## Table of outward shift of the neighbours, maximum shift of a host atom and density of states near the Fermi level for point defects in crystals that contain tungsten

Outward shift of the neighbours, maximum shift of a host atom and density of states near the Fermi level of 6 point defects in crystals that contain tungsten, from r2SCAN calculations in the unnamed code.

| crystal | crystal structure | defect | mean outward shift of neighbours (Å) | max. shift of a host atom (Å) | DOS within 0.4 eV of the Fermi level (states/eV per atom) |
|---|---|---|---|---|---|
| WMo | Imma | W vacancy, cell of 35 atoms | 0.0 | 0.030 | 0.50 |
| Ta2W2Si7Ge | Cm | Si vacancy (site 3 of 7), cell of 35 atoms | 0.0 | 0.102 | 0.29 |
| WB | I4_1/amd | W vacancy, cell of 31 atoms | −0.1 | 0.117 | 0.31 |
| W3MoSi8 | Cmmm | Si vacancy (next to 3 Mo, 5 Si and 2 W), cell of 35 atoms | 0.0 | 0.148 | 0.28 |
| V6WN7 | R-3 | N vacancy (next to 6 V), cell of 27 atoms | −0.1 | 0.193 | 0.42 |
| YWO4 | Cmmm | W-on-Y antisite, cell of 24 atoms | −0.2 | 0.297 | 0.40 |

The W-on-Y antisite in YWO4 tops the table in maximum shift of a host atom with 0.297 Å, and the W vacancy in WMo comes last with 0.030 Å. Outward shift of the neighbours tends to fall as maximum shift of a host atom rises in this table. Against the trend, the Si vacancy in W3MoSi8 has a larger maximum shift of a host atom than the W vacancy in WB, 0.148 Å against 0.117 Å, while its outward shift of the neighbours of 0.0 Å is larger than the −0.1 Å of the W vacancy in WB.